The following table gives band gaps for 10 crystals of space group Cm. These are calculated values, obtained with VASP 6.6.1 at the HSE06 level. Before these calculations, all structures had been relaxed using r2SCAN. The mean atomic mass column comes from the formula alone and involves no calculation.

| crystal | band gap (eV) | mean atomic mass (u) |
|---|---|---|
| Al2GaSbN2 | 0.0 | 45.6 |
| Cd3HgSe4 | 1.1 | 106.7 |
| ScInC3N6 | 2.6 | 25.4 |
| MgTiO3 | 4.1 | 24.0 |
| Al4GaIn3N8 | 2.1 | 39.6 |
| Al4GaAs5 | 2.0 | 55.2 |
| MgZnCdO3 | 2.5 | 41.7 |
| Al6Sb3As2P | 1.4 | 59.0 |
| Ga6As5P | 1.6 | 68.7 |
| Ga8AsP7 | 2.2 | 53.1 |

At the top of the range for band gap is MgTiO3, with 4.1 eV. At the bottom is Al2GaSbN2, with 0.0 eV. A higher mean atomic mass tends to go with a smaller band gap, although not in every case.

Compare Ga6As5P with Al2GaSbN2: mean atomic mass 68.7 u against 45.6 u, band gap 1.6 eV against 0.0 eV. Here the higher mean atomic mass comes with a larger band gap, contrary to the tendency. The 4 crystals that contain aluminium have a mean band gap of 1.4 eV, against 2.4 eV for the remainder.